**Calculated density and volume per atom for crystals that contain hafnium**

In this example, VASP and PBE were used to calculate the density and volume per atom for 13 crystals that contain hafnium, and the results are collected in the table below. Only the mean atomic mass is not calculated here. It is simply derived from the formula of each crystal.

| crystal | density (g/cm³) | volume per atom (Å³) | mean atomic mass (u) |
|---|---|---|---|
| NaHf3NbBi3 (Pm-3m) | 10.10 | 26.28 | 160 |
| K2HfSe3 (P6/mmm) | 4.64 | 29.42 | 82 |
| YHfF3 (cubic perovskite) | 6.30 | 17.09 | 65 |
| HfH (CsCl type) | 12.03 | 12.39 | 90 |
| Hf3C2 (P-3m1) | 12.52 | 14.84 | 112 |
| HfTi2S4 (P-3m1) | 4.99 | 19.14 | 57 |
| Hf3H4 (I4/mmm) | 11.69 | 10.95 | 77 |
| HfMo (CsCl type) | 12.43 | 18.33 | 137 |
| La3HfO (P6/mmm) | 6.79 | 29.89 | 122 |
| Hf4Cl3 (P6/mmm) | 9.00 | 21.63 | 117 |
| Hf4Te (Fd-3m) | 9.96 | 28.06 | 168 |
| Hf3CrF (Pm-3m) | 11.23 | 17.93 | 121 |
| HfAs3 (ReO3 type) | 4.87 | 34.37 | 101 |

A quick scan shows that the density ranges from 4.64 g/cm³ for K2HfSe3 up to 12.52 g/cm³ for Hf3C2. One trend stands out: when the density is higher, the volume per atom is in most cases smaller. Looking closely, NaHf3NbBi3 and YHfF3 do not fit the pattern. The density is 10.10 g/cm³ for NaHf3NbBi3 and 6.30 g/cm³ for YHfF3, while the volume per atom is 26.28 Å³ for NaHf3NbBi3 and 17.09 Å³ for YHfF3, so the volume per atom of NaHf3NbBi3 is larger. How can NaHf3NbBi3 be denser than YHfF3 when its atoms take up more room? Its atoms are heavier on average, 160 u against 65 u. Since density is mean atomic mass over volume per atom, that difference in mass is what decides it. PBE usually gives volumes slightly larger than measured ones, and so densities slightly too low.